# Crystals that contain gallium: band gaps

I ran PBEsol+D3(BJ) calculations in PySCF 2.15.1 for 6 crystals that contain gallium, and the table collects the resulting band gaps. The atomic positions and cell shapes were taken from a prior PBE+D3(BJ) relaxation. The mean atomic mass column comes from the chemical formula alone, not from the calculations.

```
crystal   structure  band gap (eV)  mean atomic mass (u)
GaInSe2         R3m           0.18                 85.62
GaSe          P-6m2           0.58                 74.35
GaSe       P6_3/mmc           0.66                 74.35
Ga8Se5S3       P3m1           0.67                 65.55
Ga4SeS3        P3m1           1.19                 56.76
LiGaCl4        C2/m           3.00                 36.41
```

The largest band gap in the table belongs to LiGaCl4 (3.00 eV), and the smallest to GaInSe2 (0.18 eV). If you compare mean atomic masses and band gaps, the crystals with the higher mean atomic masses mostly have the smaller band gaps.